The table lists the distance to the site's neighbours and change in volume per atom of 9 point defects in crystals that contain nitrogen, as calculated with PET-OMat-S in UPET 0.3.1.

| crystal | crystal structure | defect | mean distance to neighbours (Å) | change in volume (%) |
|---|---|---|---|---|
| CaCd2C3N6 | C2/m | 16.7% O | 1.2233 | 6.707 |
| HfN | rock salt | 3.7% Mn | 2.2915 | -0.225 |
| Ga6PN5 | Cm | 20% C | 1.9817 | 1.102 |
| Hf3N2 | R-3m | W-doped, cell of 35 atoms | 2.2828 | -1.243 |
| Ga2PN | P3m1 | Al-doped, cell of 36 atoms | 1.8892 | -0.150 |
| YScAl2N4 | C2 | Zr-doped, cell of 32 atoms | 2.2193 | 0.654 |
| MgGeN2 | P3m1 | Si-doped, cell of 36 atoms | 1.6667 | -1.172 |
| CdGeN2 | P3m1 | 12.5% C | 1.8590 | 0.332 |
| Ga3In2AsN4 | P1 | Be-doped, cell of 30 atoms | 1.8191 | -2.397 |

With 2.2915 Å, the distance to the site's neighbours of HfN with 3.7% Mn is the largest in the table. That of CaCd2C3N6 with 16.7% O, 1.2233 Å, is the smallest. The change in volume per atom and the distance to the site's neighbours vary largely independently of each other in the table.